**Calculated density and mean nearest-neighbour distance of crystals of space group Cm**

The table lists the density and mean nearest-neighbour distance of 10 crystals of space group Cm, calculated with PET-MAD-S 1.6 in UPET. Mean atomic masses follow directly from the formulas and are not calculation results.

```
crystal        density (g/cm³)  mean nearest-neighbour distance (Å)  mean atomic mass (u)
Ba4Y2ScInSe10             5.17                               2.8288                    93
Ge2Sn                     5.40                               2.5312                    88
Al2In3SbAs4               4.97                               2.5527                    82
TaNbCN                   11.13                               2.2298                    75
AlInSbN                   5.73                               2.1753                    69
Zn5Se2S3                  4.64                               2.3589                    58
GeSnC2                    6.43                               2.0294                    54
GaInO3                    6.48                               1.9503                    47
Cs2LiGaHF5                4.30                               2.0967                    44
LaY5Al2O12                5.12                               1.9944                    41
```

The mean atomic mass is usually higher where the mean nearest-neighbour distance is larger. Al2In3SbAs4 runs against this trend: its mean nearest-neighbour distance is larger than that of Ge2Sn (2.5527 Å against 2.5312 Å), yet its mean atomic mass is lower (82 u against 88 u). The largest mean nearest-neighbour distance in the table belongs to Ba4Y2ScInSe10 (2.8288 Å), the smallest mean nearest-neighbour distance to GaInO3 (1.9503 Å).